Maximum atomic spin moment and volume per atom computed for crystals that contain gold

Below are calculated values of the maximum atomic spin moment and volume per atom for 6 crystals that contain gold, obtained with PBEsol in Quantum ESPRESSO.

| crystal | structure | max. spin moment of an atom (μB) | volume per atom (Å³) |
|---|---|---|---|
| Mn2NiAuSb2 | R3m | 3.9 | 18.83 |
| AlNi6Au | P4/mmm | 0.4 | 11.47 |
| Co3Au3Ru2 | P4mm | 1.9 | 13.83 |
| K2MnAuF6 | Fm-3m | 3.3 | 15.76 |
| MnAuP | P-62m | 3.3 | 15.18 |
| BaMnAu2 | P4/mmm | 4.0 | 21.82 |

The maximum atomic spin moment and the volume per atom broadly rise together: a larger maximum atomic spin moment usually comes with a larger volume per atom. Across the table, the volume per atom ranges from 11.47 Å³ for AlNi6Au to 21.82 Å³ for BaMnAu2.